## Calculated formation energy, density and lattice parameter a for crystals of the WC type

We calculated formation energy, density and lattice parameter a for 12 crystals of the WC type. All values come from SevenNet-l3i5 calculations carried out in SevenNet.

| crystal | formation energy (eV/atom) | density (g/cm³) | a (Å) |
|---|---|---|---|
| TiAl | −0.290 | 3.736 | 2.865 |
| SnTe | −0.180 | 6.229 | 4.311 |
| TbTe | −1.325 | 7.957 | 4.123 |
| RuSi | −0.571 | 7.989 | 2.945 |
| FeNi | −0.036 | 8.473 | 2.509 |
| CoCu | 0.125 | 8.899 | 2.502 |
| CuRu | 0.299 | 10.221 | 2.663 |
| CuRh | 0.058 | 10.390 | 2.689 |
| WC | −0.206 | 15.345 | 2.929 |
| WN | −0.124 | 15.806 | 2.872 |
| IrMo | −0.227 | 15.871 | 2.791 |
| IrRu | −0.030 | 17.087 | 2.746 |

In most pairs of crystals, the one with the larger lattice parameter a has the lower formation energy. The tendency does not hold for SnTe and TiAl. Although the lattice parameter a of SnTe is larger (4.311 Å compared with 2.865 Å), its formation energy of −0.180 eV/atom is higher than the −0.290 eV/atom of TiAl. Of all the entries, SnTe reaches the largest lattice parameter a and CoCu the smallest, with 4.311 Å and 2.502 Å respectively.